## Crystals of space group Cmm2, mean nearest-neighbour distance, formation energy and maximum zone-centre phonon frequency without LO shift

Table of mean nearest-neighbour distance, formation energy and maximum zone-centre phonon frequency without LO shift, calculated with PET-OMat-S in UPET 0.3.1, covering 15 crystals of space group Cmm2.

```
crystal      mean nearest-neighbour distance (Å)  formation energy (eV/atom)  max. phonon at Γ, no LO shift (cm⁻¹)
ZrFe3Mo3Si6                                2.510                     -0.3255                                 452.3
MnCo7                                      2.460                      0.0331                                 273.0
Mg3CdI2N2                                  2.293                     -0.5307                                 542.6
MnCu3Se2S2                                 2.265                     -0.3388                                 365.8
VFe7B4                                     2.151                     -0.3397                                 623.0
TaNbW2                                     2.763                     -0.0353                                 202.5
Ni3Rh5                                     2.583                      0.0401                                 254.3
TaNbW2Si8                                  2.648                     -0.3707                                 392.8
ZrFe3Mo3Ge6                                2.609                     -0.1886                                 314.3
MgCo3Ni3Sn6                                2.661                     -0.1134                                 257.7
TaNbAlMo3                                  2.735                     -0.0928                                 338.0
In8Te6SeS                                  2.931                     -0.3363                                 279.9
TaAgW2                                     2.747                      0.2178                                 189.0
Cu8Te3SeS4                                 2.394                      0.1276                                 351.4
ZrFe3Mo3Sn6                                2.776                     -0.0183                                 259.8
```

Of all entries, TaAgW2 shows the highest formation energy (0.2178 eV/atom) and Mg3CdI2N2 the lowest (-0.5307 eV/atom). On the whole, crystals with a higher formation energy have a lower maximum zone-centre phonon frequency without LO shift, though not without exception. Cu8Te3SeS4 goes against this: its formation energy is higher than that of MgCo3Ni3Sn6 (0.1276 eV/atom against -0.1134 eV/atom), yet its maximum zone-centre phonon frequency without LO shift of 351.4 cm⁻¹ is higher than the 257.7 cm⁻¹ of MgCo3Ni3Sn6. The formation energy goes up steadily as one element is swapped for the next down its group (ZrFe3Mo3Si6 -0.3255 eV/atom, ZrFe3Mo3Ge6 -0.1886 eV/atom, ZrFe3Mo3Sn6 -0.0183 eV/atom).